This entry records the band gap and formation energy of 11 crystals of space group Pm that contain oxygen. The values came from PBE calculations run in CP2K 2026.2.

\begin{tabular}{lrr}
\hline
crystal & band gap (eV) & formation energy (eV/atom) \\
\hline
Zr3HfO8 & 4.2 & -3.45 \\
La2YAlO6 & 3.2 & -3.22 \\
Lu2SiGeO7 & 4.0 & -2.80 \\
TaNb3O10 & 2.5 & -2.64 \\
K2TaNbO6 & 2.0 & -2.63 \\
HfWSi2O8 & 0.0 & -2.49 \\
Li4TaNb3Ge4O20 & 3.4 & -2.21 \\
MgGeO2 & 1.2 & -1.66 \\
Zn2CdSnO4 & 1.1 & -1.17 \\
In2Ag5AuO4 & 0.0 & -0.17 \\
In2AgAu5O4 & 0.0 & -0.10 \\
\hline
\end{tabular}

In most cases, a crystal with a larger band gap showed a lower formation energy. Li4TaNb3Ge4O20 and TaNb3O10 were one exception. Although Li4TaNb3Ge4O20 had the larger band gap (3.4 eV, against 2.5 eV for TaNb3O10), its formation energy of -2.21 eV/atom was higher than the -2.64 eV/atom of TaNb3O10.